**Change in volume per atom, gap between filled and empty levels and maximum atomic spin moment across point defects in crystals that contain zirconium**

I ran 7 point defects in crystals that contain zirconium through the unnamed code at the PBEsol level. The table gives their change in volume per atom, gap between filled and empty levels and maximum atomic spin moment.

\begin{tabular}{lrrrrr}
\hline
crystal & crystal structure & defect & change in volume (\%) & gap between filled and empty levels (eV) & max. spin moment of an atom (μB) \\
\hline
ZrHfO4 & P-4m2 & 12.5\% Bi & 1.60 & 0.09 & 0.1 \\
ZrO2 & P2\_1/c & Ag-doped, cell of 24 atoms & 0.97 & 0.29 & 0.3 \\
ZrSiO4 & I4\_1/amd & Ta-doped, cell of 48 atoms & -0.39 & 0.42 & 0.5 \\
Mg2ZrO4 & I-42d & 3.12\% N & 0.50 & 1.19 & 0.6 \\
BaSrZrTiO6 & P4\_2/m & V-doped, cell of 40 atoms & -1.71 & 0.13 & 0.7 \\
Zr2HfTiO8 & C222 & 25\% V & -2.83 & 0.23 & 0.7 \\
ZrHfTi2O8 & Cmm2 & 12.5\% V & -0.35 & 0.10 & 0.7 \\
\hline
\end{tabular}

The mean maximum atomic spin moment is 0.7 μB for the 3 crystals that contain titanium. For all others it is 0.4 μB. Maximum atomic spin moment and change in volume per atom tend to go opposite ways. Where the maximum atomic spin moment is larger, the change in volume per atom is usually smaller. Ta-doped ZrSiO4 and Mg2ZrO4 with 3.12% N are a counterexample. With 0.6 μB against 0.5 μB, Mg2ZrO4 with 3.12% N has the larger maximum atomic spin moment. But its change in volume per atom is larger: 0.50 %, against −0.39 % for Ta-doped ZrSiO4.